For this report I calculated the elastic constant C33 and lattice parameter a of 17 crystals of the CdI2 type, using PBEsol in VASP 6.6.1, and the results are gathered in the table below.

```
crystal,C33 (GPa),a (Å)
CaGe2,67,4.0040
CaSi2,68,3.8696
SrGe2,68,4.1097
BaGe2,73,4.2172
BaSi2,80,4.0356
PdTe2,83,4.0343
In2Cu,132,3.3209
Ag2H,183,2.9206
Ag2O,218,3.0883
Ag2F,232,2.9414
Nb2Ge,256,3.3267
Al2Re,420,4.3059
Nb2C,430,3.1079
Co2Ir,463,2.5972
V2C,469,2.8611
Ta2C,523,3.0964
PtRu2,584,2.6951
```

The data suggest that the elastic constant C33 tends to decrease as the lattice parameter a increases, even if not every crystal follows this. One exception concerns Al2Re and CaSi2. The lattice parameter a is larger for Al2Re (4.3059 Å) than for CaSi2 (3.8696 Å), while the elastic constant C33 of Al2Re, at 420 GPa, is higher than that of CaSi2, at 68 GPa.